### Crystals of space group I4/mmm: densities of states near the Fermi level

For 10 crystals of space group I4/mmm, we calculated the densities of states near the Fermi level. The calculations used r2SCAN and were carried out in VASP 6.6.1. The crystal structures were relaxed beforehand with PBE. The mean atomic mass comes from the formula alone, not from the calculations.

| crystal | DOS within 0.2 eV of the Fermi level (states/eV per atom) | mean atomic mass (u) |
|---|---|---|
| Cd2SnTe3 | 0.233 | 121.05 |
| CrCd2O4 | 0.307 | 48.69 |
| LaPt2B2C | 0.350 | 93.78 |
| Al4In | 0.400 | 44.55 |
| In5Cu2 | 0.422 | 100.17 |
| Nb4CN2 | 0.439 | 58.81 |
| TiNb2N3 | 0.455 | 45.95 |
| LuNi2B2C | 0.490 | 54.33 |
| TlNi2S2 | 0.930 | 77.18 |
| SmZn2Pd2 | 0.981 | 98.79 |

At the top of the density of states near the Fermi level scale sits SmZn2Pd2, with 0.981 states/eV per atom. At the bottom sits Cd2SnTe3, with 0.233 states/eV per atom. For this set of crystals, the mean atomic mass does not track the density of states near the Fermi level.